Calculated density and volume per atom of crystals that contain oxygen

Using PBE as implemented in VASP 6.6.1, the density and volume per atom were computed for 15 crystals that contain oxygen. The table summarizes these values. The column for mean atomic mass comes from the chemical formula alone and not from the calculations.

| crystal | density (g/cm³) | mean atomic mass (u) | volume per atom (Å³) |
|---|---|---|---|
| TaNb2O5 (Cm) | 7.79 | 56 | 11.9 |
| SmInO (P4/mmm) | 7.07 | 94 | 22.0 |
| Cd4Te3O (P4mm) | 6.35 | 106 | 27.7 |
| LiTaO2 (Cmmm) | 6.20 | 55 | 14.7 |
| Ga2SnO2 (P4/mmm) | 6.15 | 58 | 15.7 |
| CaRu2O4 (P1) | 5.96 | 44 | 12.2 |
| CdSb2O4 (F-43m) | 5.94 | 60 | 16.8 |
| CdSb2O4 (P-3m1) | 5.85 | 60 | 17.0 |
| Sr4HfO (P4/mmm) | 4.20 | 91 | 35.9 |
| Ca2SnO3 (P6/mmm) | 4.15 | 41 | 16.5 |
| SiO2 (P-42_1m) | 4.13 | 20 | 8.1 |
| BeCdO2 (Fmm2) | 3.62 | 38 | 17.6 |
| Na3LaO3 (Pm-3m) | 3.21 | 37 | 18.9 |
| AlO5 (R-3m) | 3.13 | 18 | 9.5 |
| SrVAlO4 (F-43m) | 2.76 | 33 | 19.7 |

As a rule, though not without exceptions, the crystals whose mean atomic mass is higher are also those whose density is higher. Not every pair follows this rule. With 91 u against 55 u, Sr4HfO has a higher mean atomic mass than LiTaO2, but its density is lower: 4.20 g/cm³ compared with 6.20 g/cm³. The atoms of Sr4HfO occupy more room than those of LiTaO2, at 35.9 Å³ against 14.7 Å³ per atom. This is why Sr4HfO is less dense even though its atoms are heavier. CdSb2O4 (F-43m) and TaNb2O5 also do not follow the tendency. Of the two, CdSb2O4 (F-43m) has the higher mean atomic mass, 60 u against 56 u. Its density, however, is lower, at 5.94 g/cm³ against 7.79 g/cm³ for TaNb2O5. The lower density of CdSb2O4 (F-43m) compared with TaNb2O5 comes from the space its atoms occupy. The volume per atom is 16.8 Å³ for CdSb2O4 (F-43m) and 11.9 Å³ for TaNb2O5, which outweighs the heavier atoms of CdSb2O4 (F-43m). Among the crystals in the table, TaNb2O5 has the highest density, at 7.79 g/cm³, and SrVAlO4 the lowest, at 2.76 g/cm³.